We calculate the Young's modulus, longitudinal speed of sound and Debye temperature of 10 crystals of space group C2/m that contain nitrogen with PET-MAD-S 1.6+D3(BJ), using UPET, and collect the results below.

| crystal | Young's modulus (GPa) | longitudinal speed of sound (km/s) | elastic Debye temperature (K) |
|---|---|---|---|
| Sc2Al2GaN5 | 412.2 | 9.72 | 918.99 |
| Sc5AlN6 | 403.7 | 10.04 | 932.56 |
| YSc5N6 | 375.7 | 9.26 | 843.16 |
| Sc5InN6 | 361.8 | 8.81 | 791.10 |
| Sc4GaN5 | 360.1 | 9.10 | 819.15 |
| Y2Sc5N7 | 353.5 | 8.80 | 791.94 |
| Sc5In2N7 | 333.5 | 8.19 | 714.97 |
| ScInN2 | 310.5 | 7.45 | 631.05 |
| Y2Sc2InN5 | 289.4 | 7.47 | 634.76 |
| Y6ScAlN8 | 266.7 | 7.45 | 614.84 |

At 932.56 K, the Debye temperature of Sc5AlN6 is the highest in the set. Y6ScAlN8 has the lowest, 614.84 K. Crystals with a higher Debye temperature mostly have a higher longitudinal speed of sound as well. Compare Y2Sc5N7 and Sc5InN6. The Debye temperature of Y2Sc5N7 is higher, 791.94 K against 791.10 K, yet its longitudinal speed of sound of 8.80 km/s is lower than the 8.81 km/s of Sc5InN6. The mean Debye temperature is 692.97 K over the 4 crystals that contain indium and 820.11 K over the others.